Calculations with the unnamed code at the PBEsol level supply the elastic constant C44, density, electron–phonon coupling constant and transverse speed of sound of the 9 crystals of space group Fm-3m that contain copper assembled in the table.

\begin{tabular}{lrrrr}
\hline
crystal & C44 (GPa) & density (g/cm³) & electron–phonon coupling λ & transverse speed of sound (km/s) \\
\hline
Ni6Cu2C & 93 & 8.9 & 0.05 & 2.92 \\
GaCu7 & 94 & 9.2 & 0.18 & 2.60 \\
NiCu7 & 100 & 9.4 & 0.09 & 2.64 \\
Cu7Pd & 95 & 9.7 & 0.09 & 2.57 \\
Cu7Rh & 92 & 9.7 & 0.14 & 2.44 \\
CuAg7 & 63 & 10.6 & 0.15 & 1.98 \\
Cu7Au & 87 & 11.0 & 0.14 & 2.30 \\
CuAu7 & 40 & 18.2 & 0.20 & 1.22 \\
CuPt7 & 108 & 20.3 & 0.40 & 2.10 \\
\hline
\end{tabular}

On the whole, the transverse speed of sound and the density move in opposite directions: where the transverse speed of sound is higher, the density is usually lower. One departure from the trend concerns NiCu7 and GaCu7. Although the transverse speed of sound of NiCu7 is higher, at 2.64 km/s compared with 2.60 km/s, its density is higher, 9.4 g/cm³ against 9.2 g/cm³. Ni6Cu2C has the lowest density in the table, 8.9 g/cm³, whereas that of CuPt7, 20.3 g/cm³, is the highest.